Crystals of space group P-43m: minimum optical phonon frequency, elastic constant C44, entropy at 298 K and Grüneisen parameter

The minimum optical phonon frequency, elastic constant C44, entropy at 298 K and Grüneisen parameter tabulated here were calculated for 11 crystals of space group P-43m. The calculations used PET-OMAD-S and were run in UPET.

```
crystal   min. optical phonon at Γ (cm⁻¹)  C44 (GPa)  entropy at 298 K (J/(K·mol of atoms))  Grüneisen parameter at 300 K
Si7Sn                                  83       52.1                                   23.3                         0.366
Cd4TeSe3                               37       20.4                                   44.4                         0.417
Al4Sb3P                                67       38.1                                   30.5                         0.463
InB3P4                                130       81.0                                   16.7                         0.548
SiGe7                                  73       50.7                                   31.0                         0.645
In4Sb3P                                42       26.2                                   41.8                         0.662
Ga4Sb3P                                57       39.1                                   36.2                         0.736
NbCu3Te4                               50       17.1                                   40.0                         0.841
Si3C5                                 422      279.7                                    7.2                         0.942
AlB3N4                                450      273.8                                    5.7                         0.954
Ga4PN3                                151      102.0                                   19.7                         1.021
```

The highest minimum optical phonon frequency in the table belongs to AlB3N4 (450 cm⁻¹). The lowest minimum optical phonon frequency belongs to Cd4TeSe3 (37 cm⁻¹). Taken as a whole, the table suggests that a lower minimum optical phonon frequency usually accompanies a higher entropy at 298 K. An exception is SiGe7 compared with Al4Sb3P: although the entropy at 298 K of SiGe7 is higher (31.0 J/(K·mol of atoms) against 30.5 J/(K·mol of atoms)), its minimum optical phonon frequency is higher (73 cm⁻¹ against 67 cm⁻¹). In the series Al4Sb3P 67 cm⁻¹, Ga4Sb3P 57 cm⁻¹, In4Sb3P 42 cm⁻¹, where one element is swapped for the next one down its group, every step brings a drop in the minimum optical phonon frequency.